# Calculated mean nearest-neighbour distance, elastic constant C13, Poisson's ratio and elastic constant C12 of crystals of space group P-3m1

This section reports the mean nearest-neighbour distance, elastic constant C13, Poisson's ratio and elastic constant C12 of 11 crystals of space group P-3m1. The values were calculated with UPET, using PET-MAD-S 1.6.

```
crystal	mean nearest-neighbour distance (Å)	C13 (GPa)	Poisson's ratio	C12 (GPa)
Y2AlN3	2.29	90	0.2896	136.89
TiNb2C3	2.21	153	0.2229	120.41
Sc2InN3	2.26	88	0.2270	101.69
Lu2InN3	2.34	85	0.2388	88.70
AlGaAg2O4	1.99	67	0.3463	87.61
Ca2MgF6	2.20	70	0.3277	74.20
Pb3Se2S	3.04	41	0.2953	29.15
Ge2PbSe3	2.88	42	0.2566	27.69
Ge3Se2S	2.77	43	0.2394	26.38
BaCd2Sb2	3.02	24	0.2866	22.22
K2AgI3	3.31	13	0.3684	16.71
```

The lowest elastic constant C12 was calculated for K2AgI3, 16.71 GPa, whereas Y2AlN3 reaches the highest elastic constant C12 in the set, 136.89 GPa. In general, the elastic constant C12 is higher where the elastic constant C13 is higher. This does not hold for Ge3Se2S compared with Pb3Se2S. With a higher elastic constant C13, 43 GPa versus 41 GPa, Ge3Se2S nonetheless has a lower elastic constant C12, 26.38 GPa versus 29.15 GPa. The 3 crystals that contain nitrogen have a mean elastic constant C12 of 109.09 GPa, against 50.55 GPa for the rest.